Effective hole mass, band gap and effective electron mass for a set of crystals that contain tin

Each row gives one of 14 crystals that contain tin. The columns hold the effective hole mass, band gap and effective electron mass, as calculated with SCAN in VASP. The geometries used here come from an earlier relaxation with rev-vdW-DF2.

```
crystal           hole mass (mₑ)  band gap (eV)  electron mass (mₑ)
GeSnS2 (Pmc2_1)            0.560           1.08               0.331
CdSnO2 (P4/nmm)            0.722           1.13               0.513
GeSnO2 (Pmc2_1)            0.553           0.86               0.391
GeSnSe2 (Cmc2_1)           0.299           0.33               0.217
GeSnO2 (Cmc2_1)            0.959           1.76               0.439
ZnGeSn2O4 (Cm)             2.452           1.28               1.472
SnPbNF (Amm2)              0.692           0.72               0.255
MgSn3O4 (P4mm)             0.918           1.33               0.480
CdSn3O4 (P4mm)             0.861           0.52               0.944
Sn3Se2S4 (P3m1)            0.686           1.06               0.363
SnPbBr4 (P2/m)             0.948           2.28               0.407
SnO (Pmn2_1)               0.850           1.67               0.335
MgSnS2 (P4mm)              0.737           0.99               0.289
SnPbTeS (Pmn2_1)           0.107           0.35               0.221
```

SnPbBr4 has the largest band gap in the table, at 2.28 eV. GeSnSe2 has the smallest, at 0.33 eV. In this table, the effective hole mass tends to be larger where the band gap is larger. GeSnS2 has a larger band gap than CdSn3O4, at 1.08 eV against 0.52 eV. Yet its effective hole mass is smaller, at 0.560 mₑ against 0.861 mₑ.

Calculations of this kind do not show whether all of these crystals can be made. Some exist only on paper.